**Computed change in volume per atom and distance to the site's neighbours for a set of point defects in crystals that contain tungsten**

Using MACE-MPA-0+D3(BJ) as implemented in MACE, we computed the change in volume per atom and distance to the site's neighbours of 11 point defects in crystals that contain tungsten, and the table shows them side by side.

| crystal | crystal structure | defect | change in volume (%) | mean distance to neighbours (Å) |
|---|---|---|---|---|
| W4TeS7 | P3m1 | 8.33% Bi | 2.9 | 2.71 |
| W2TeSe2S | P3m1 | Br-doped, cell of 24 atoms | 2.0 | 2.71 |
| WMoTeS3 | P3m1 | 8.33% Cl | 1.2 | 2.48 |
| W3MoSe7S | P3m1 | Br-doped, cell of 48 atoms | 1.2 | 2.63 |
| W2TeS3 | R3m | 8.33% Cl | 0.8 | 2.49 |
| W2SeS3 | P3m1 | 12.5% Ta | 0.7 | 2.49 |
| WMoSe2S2 | P3m1 | Re-doped, cell of 24 atoms | 0.6 | 2.45 |
| WMoSeS3 | P3m1 | 16.7% Bi | 0.5 | 2.86 |
| W2Mo2Se5S3 | P3m1 | V-doped, cell of 36 atoms | -0.1 | 2.42 |
| W2Mo2SeS7 | P3m1 | P-doped, cell of 48 atoms | -0.3 | 2.41 |
| WMo3Se4S4 | P3m1 | 25% P | -2.5 | 2.41 |

A larger distance to the site's neighbours generally goes with a larger change in volume per atom here, although individual crystals may not follow it. WMoSeS3 with 16.7% Bi and WMoTeS3 with 8.33% Cl do not fit the pattern. The distance to the site's neighbours of WMoSeS3 with 16.7% Bi, 2.86 Å, is larger than that of WMoTeS3 with 8.33% Cl, 2.48 Å, but its change in volume per atom is smaller: 0.5 % versus 1.2 %. The distance to the site's neighbours of V-doped W2Mo2Se5S3 is 2.42 Å, almost that of WMo3Se4S4 with 25% P, 2.41 Å. Their changes in volume per atom, -0.1 % and -2.5 %, are clearly apart.